The band gaps shown for the following 15 crystals that contain magnesium were obtained by calculation, with PBE0 as the method and VASP 6.6.1 as the code. Before these calculations, all structures were relaxed with PBE. Unlike the other columns, the mean atomic mass is taken from the formula, not calculated.

```
crystal       structure  mean atomic mass (u)  band gap (eV)
Mg8SiGe3          Pm-3m                 36.70           1.16
Ca3MgSi2          Pn-3m                 33.45           1.17
MgPbSe2            R-3m                 97.36           1.99
MgTe        zinc blende                 75.95           3.80
Mg6AlB3S12           Pm                 26.82           3.86
MgMnSe2           P-4m2                 59.30           4.08
Mg2Ti3O8         P6_3mc                 24.63           5.01
MgZnGa4O8         F-43m                 35.47           5.06
MgO               Pm-3n                 20.15           5.16
MgH2             rutile                  8.77           5.60
Mg5ZnO6            C2/m                 23.57           5.87
Mg2Zr3O8         P6_3mc                 34.64           6.43
Mg2ZrO4          spinel                 29.12           6.79
MgSiO3              R-3                 20.08           8.44
MgF2           fluorite                 20.77           9.12
```

The band gap is largest for MgF2 and smallest for Mg8SiGe3, with values of 9.12 eV and 1.16 eV. Crystals with a higher mean atomic mass tend to have a smaller band gap. One exception is MgMnSe2. Its mean atomic mass of 59.30 u is higher than the 33.45 u of Ca3MgSi2, but its band gap, 4.08 eV, is larger than that of Ca3MgSi2, 1.17 eV. Compare MgO (mean atomic mass 20.15 u, band gap 5.16 eV) with MgSiO3 (mean atomic mass 20.08 u, band gap 8.44 eV): the first property is nearly equal, the second is not. Of the crystals listed, 7 contain oxygen. Their mean band gap is 6.11 eV, compared with 3.85 eV for the others.